Collected below are the volume per atom and density of 11 crystals that contain sodium, obtained from PBE calculations carried out with VASP 6.6.1. The column for mean atomic mass stands apart from the others, being derived from the formula rather than calculated. Calculated with PBE, volumes are usually slightly above the measured values and densities slightly below them.

```
crystal              volume per atom (Å³)  density (g/cm³)  mean atomic mass (u)
Na16H (Pm)                          35.62             1.01                 21.70
Na16H (P1)                          35.62             1.01                 21.70
Na2Sc (I4/mcm)                      33.83             1.49                 30.31
Na6Hf (Fm-3m)                       35.66             2.10                 45.20
NaF (P3_212)                        15.36             2.27                 20.99
RbNa3Te2 (R-3m)                     37.11             3.06                 68.27
Na2IF (R-3m)                        23.15             3.44                 47.97
BaNa2MnP2O8 (P-3m1)                 13.17             3.86                 30.58
NaAg2I3 (P-3m1)                     38.95             4.40                103.24
NaLaTe2 (I4_1/amd)                  34.77             4.98                104.27
NaPd (Cmcm)                         19.31             5.56                 64.70
```

Similar as they are in mean atomic mass (30.31 u for Na2Sc, 30.58 u for BaNa2MnP2O8), these two crystals are far apart in density (1.49 g/cm³ and 3.86 g/cm³). Broadly speaking, mean atomic mass and density move together: the crystals whose mean atomic mass is higher mostly show a higher density.

The tendency is not without exceptions. Thus Na2Sc has a higher mean atomic mass than NaF (30.31 u against 20.99 u), yet its density is lower: 1.49 g/cm³ compared with 2.27 g/cm³. Heavier atoms would by themselves make Na2Sc denser than NaF. The volume per atom, however, is 33.83 Å³ for Na2Sc and only 15.36 Å³ for NaF, and because density is mass over volume per atom, the larger volume gives Na2Sc the lower density.